Here we report the Fermi velocity and basal-plane Drude plasma energy for 6 crystals of space group P-6m2, all calculated with PBE using VASP.

```
crystal  mean Fermi velocity (×10⁵ m/s)  basal-plane Drude plasma energy (eV)
Fe3Pd                              2.33                                  5.73
Co2NiRu                            2.55                                  6.05
CoNi2Cu                            2.77                                  6.25
Co3Rh                              3.18                                  6.23
CoRhRu2                            4.00                                  6.93
InAu2Sb                            9.38                                  6.58
```

InAu2Sb has the highest Fermi velocity in the table, at 9.38 ×10⁵ m/s, and Fe3Pd has the lowest, at 2.33 ×10⁵ m/s. As a rule, though not without exceptions, the basal-plane Drude plasma energy is higher where the Fermi velocity is higher. Compare Co3Rh with CoNi2Cu: Co3Rh has a higher Fermi velocity (3.18 ×10⁵ m/s against 2.77 ×10⁵ m/s), and still its basal-plane Drude plasma energy is lower (6.23 eV against 6.25 eV).